**Comparison of crystals of two elements by density and volume per atom**

We calculated the density and volume per atom of 14 crystals of two elements with r2SCAN in VASP 6.6.1 and list the results below. The mean atomic mass is not a calculated result but follows directly from the chemical formula.

```
crystal,structure,mean atomic mass (u),density (g/cm³),volume per atom (Å³)
InSe,P6_3/mmc,96.90,5.28,30.5
HfS2,CdI2 type,80.87,5.75,23.4
TiSe2,CdI2 type,68.60,4.92,23.1
Hf2Si,antifluorite,128.35,10.37,20.6
ZnS,R3m,48.72,4.14,19.6
Ta2Ga,cubic Laves,143.87,12.55,19.0
AgAu,WC type,152.42,14.50,17.5
As2O3,Fd-3m,39.57,3.81,17.3
GaP,rock salt,50.35,5.00,16.7
CoPd,R-3m,82.68,10.46,13.1
RuSi,P2_13,64.58,8.22,13.1
TaCo3,Cu3Au type,89.44,12.51,11.9
AlFe,CsCl type,41.41,5.99,11.5
Ti2C3,P-3m1,26.35,4.82,9.1
```

The density ranges from 3.81 g/cm³ for As2O3 to 14.50 g/cm³ for AgAu. Ordered by mean atomic mass, the crystals fall roughly into the same order of density. One departure from this trend concerns TiSe2 and AlFe. Although the mean atomic mass of TiSe2 is higher (68.60 u versus 41.41 u), its density is lower (4.92 g/cm³ versus 5.99 g/cm³). The volume per atom of TiSe2 is 23.1 Å³, against 11.5 Å³ for AlFe. This larger volume more than offsets the heavier atoms of TiSe2, so TiSe2 is the less dense of the two, density being mean atomic mass over volume per atom.